### Crystals that contain titanium: transverse speed of sound, volume per atom and density

Each row gives transverse speed of sound, volume per atom and density for one of 12 crystals that contain titanium. The values come from PET-OMat-S calculations in UPET.

```
crystal,structure,transverse speed of sound (km/s),volume per atom (Å³),density (g/cm³)
TiGeO4,F-43m,3.128,23.14,2.21
Ti5Al10Co,P4mm,4.341,15.46,3.81
TiNbMo2O10,P4mm,3.000,14.58,4.01
Ca2TiMnO6,P4/mmm,5.017,11.37,4.07
Ti3VO8,C2/m,4.938,10.61,4.21
ZrTi2N3,Cmcm,4.743,10.58,5.99
Zr3Ti4N7,Immm,4.668,10.78,6.20
TiZn2,I4/mmm,2.754,15.23,6.49
TiTa2VO8,P2/m,3.419,11.70,6.96
TiNi3,Cu3Au type,3.405,11.67,7.97
TiTa3Co8,P3m1,2.826,12.52,11.74
TiTaIr2,P4/mmm,2.392,15.57,16.36
```

A larger volume per atom tends to go with a lower transverse speed of sound. This is a tendency, not a strict rule. Compare TiGeO4 with TiZn2. The volume per atom is 23.14 Å³ for TiGeO4 and 15.23 Å³ for TiZn2. The transverse speed of sound is 3.128 km/s for TiGeO4 and 2.754 km/s for TiZn2, so TiGeO4 has the higher transverse speed of sound despite its larger volume per atom. The transverse speed of sound ranges from 2.392 km/s for TiTaIr2 to 5.017 km/s for Ca2TiMnO6.